**Distance to the site's neighbours and gap between filled and empty levels of germanium-doped crystals**

The table lists distance to the site's neighbours and gap between filled and empty levels for 13 germanium-doped crystals. All values were calculated at the rev-vdW-DF2 level with VASP 6.6.1.

```
crystal    crystal structure                      defect  mean distance to neighbours (Å)  gap between filled and empty levels (eV)
BiSbTe2Se                R3m  Ge-doped, cell of 35 atoms                            2.968                                       0.0
AgBiSCl2                Cmcm  Ge-doped, cell of 30 atoms                            2.973                                       0.0
Bi4As2Se3              P-3m1  Ge-doped, cell of 36 atoms                            2.963                                       0.0
BiSb3Se6                 R3m  Ge-doped, cell of 30 atoms                            2.849                                       0.0
Sb2TeSe2                R-3m  Ge-doped, cell of 35 atoms                            2.932                                       0.0
SnBiSbTe4                R3m  Ge-doped, cell of 28 atoms                            3.067                                       0.0
AlB3N4                    Pm  Ge-doped, cell of 32 atoms                            2.011                                       0.1
HgSe                  P3_221  Ge-doped, cell of 24 atoms                            2.580                                       0.2
BiIO                  P4/nmm  Ge-doped, cell of 24 atoms                            2.012                                       0.3
Bi2SeO5                 Aem2  Ge-doped, cell of 32 atoms                            1.838                                       0.5
BN                     P-6m2  Ge-doped, cell of 36 atoms                            1.810                                       0.6
MnPS3                   C2/m  Ge-doped, cell of 30 atoms                            2.708                                       0.8
PbO                   P4/nmm  Ge-doped, cell of 32 atoms                            2.074                                       1.1
```

3 crystals in the table contain oxygen. Their mean gap between filled and empty levels is 0.6 eV, compared with 0.2 eV for the remaining ones. Where the gap between filled and empty levels is larger, the distance to the site's neighbours is usually smaller. Ge-doped MnPS3 breaks the pattern when set beside Ge-doped AlB3N4. Its gap between filled and empty levels is larger (0.8 eV against 0.1 eV). Its distance to the site's neighbours, however, is larger (2.708 Å against 2.011 Å).